The table below lists the mean nearest-neighbour distance and surface energy of 15 films with (100) faces that contain silicon, all calculated with MACE-MPA-0 in MACE.

| crystal | crystal structure | film | mean nearest-neighbour distance (Å) | surface energy (J/m²) |
|---|---|---|---|---|
| NbIrSi(100) | Pnma | 9.6 Å | 2.48 | 2.93 |
| NiIrRuSi6(100) | Imm2 | 5.8 Å | 2.37 | 1.31 |
| Y2AlSi2(100) | Immm | 4.1 Å | 2.65 | 1.26 |
| LaFePtSi2(100) | I-4m2 | 4.1 Å | 2.41 | 1.46 |
| ThCu2Si2(100) | P4/nmm | 4.1 Å | 2.51 | 1.27 |
| PdSi(100) | Pnma | 11.1 Å | 2.45 | 1.49 |
| Ti2SiGe(100) | Pmn2_1 | 3.7 Å | 2.56 | 1.55 |
| CoIrSiGe(100) | P2_1 | 14.1 Å | 2.39 | 1.24 |
| LaIrSi3(100) | I4mm | 8.5 Å | 2.54 | 1.21 |
| NiRuSi4(100) | C2/m | 6.3 Å | 2.33 | 1.23 |
| Lu2Al2SiGe(100) | Imm2 | 4.0 Å | 2.63 | 0.96 |
| ScIrSi3(100) | I4mm | 4.1 Å | 2.47 | 1.13 |
| CaNi2Si2(100) | I4/mmm | 7.9 Å | 2.42 | 1.29 |
| HfCoNiSi2(100) | I-4m2 | 5.5 Å | 2.35 | 2.20 |
| TiTaSi2(100) | Cmmm | 10.5 Å | 2.59 | 2.05 |

In this table, knowing the mean nearest-neighbour distance of a crystal said little about its surface energy. Although the mean nearest-neighbour distance was almost equal for NbIrSi(100) and ScIrSi3(100) (2.48 Å, 2.47 Å), the surface energy was 2.93 J/m² for NbIrSi(100) and 1.13 J/m² for ScIrSi3(100). The largest mean nearest-neighbour distance in the table was found for Y2AlSi2(100), at 2.65 Å. The smallest mean nearest-neighbour distance was that of NiRuSi4(100), at 2.33 Å.